For 7 crystals of two elements we calculated longitudinal speed of sound and elastic constant C44 with SevenNet-0, using SevenNet, and collected the results in the table. Mean atomic masses are listed for reference. They follow from the formula alone.

| crystal | structure | longitudinal speed of sound (km/s) | C44 (GPa) | mean atomic mass (u) |
|---|---|---|---|---|
| Nb2Mo3 | I4/mmm | 5.4 | 36.63 | 94.73 |
| CdS | wurtzite | 3.9 | 11.55 | 72.23 |
| MgSe | wurtzite | 4.8 | 17.95 | 51.64 |
| InPt3 | Cu3Au type | 3.8 | 48.19 | 175.01 |
| AlAg | R-3m | 4.2 | 22.14 | 67.43 |
| Co3Pd | P-6m2 | 5.2 | 43.20 | 70.80 |
| CoPt | P4/mmm | 4.4 | 95.48 | 127.01 |

There is a tendency for the elastic constant C44 to be higher in crystals whose mean atomic mass is higher. CdS and AlAg go against this. The mean atomic mass is 72.23 u for CdS and 67.43 u for AlAg, while the elastic constant C44 is 11.55 GPa for CdS and 22.14 GPa for AlAg, so CdS has the lower elastic constant C44 despite its higher mean atomic mass.